The table lists change in volume per atom and distance to the site's neighbours for 19 point defects in crystals that contain oxygen. We compute all values with SevenNet-0 in SevenNet.

```
crystal      crystal structure                                         defect  change in volume (%)  mean distance to neighbours (Å)
CaHClO                  P6_3mc                                          25% P                14.573                            1.465
SiO2                     I-42d                     Bi-doped, cell of 48 atoms                 3.803                            2.153
ZrHf2TiO8                  I-4                     Nb-doped, cell of 24 atoms                 0.548                            2.181
TaNbAl2N4O2                 P1                                          25% C                 3.745                            1.976
ZrO2                  P4_2/nmc                                        12.5% P                11.121                            2.701
Ca3SnO                   Pm-3m                      P-doped, cell of 35 atoms                 5.309                            2.661
BiVO4                 I4_1/amd                      S-doped, cell of 36 atoms                 2.747                            2.093
Al2O3                     C2/m                     Mg-doped, cell of 30 atoms                 2.407                            2.087
Ta2O5                     C2/c                     Ir-doped, cell of 28 atoms                −0.698                            1.986
SiGeO4                    Pmmm                                       16.7% Fe                 1.157                            1.945
NbAlO4                    C2/m                                       16.7% Sn                 0.965                            2.082
AlInCu2O4                 R-3m                     Hg-doped, cell of 32 atoms                 0.106                            2.279
LaCuO2                    R-3m                      S-doped, cell of 32 atoms                 3.099                            2.050
ZnCdO2                     R3m                                          25% P                12.084                            2.388
ZrHfSi2O8                I-4m2                     Fe-doped, cell of 36 atoms                 1.861                            1.803
Al2SiO5                   Pnma                     Sn-doped, cell of 32 atoms                 2.363                            2.032
LaTaO4                  P2_1/c                      W-doped, cell of 24 atoms                 0.189                            2.021
PbTiO3                    Cmm2  25% In, +1% biaxial strain in the (110) plane                −0.383                            2.309
AlInO3                     R32                                       12.5% Cd                 3.384                            2.291
```

The distance to the site's neighbours spans from 1.465 Å for CaHClO with 25% P to 2.701 Å for ZrO2 with 12.5% P. Comparing the change in volume per atom with the distance to the site's neighbours across the table reveals no clear pattern.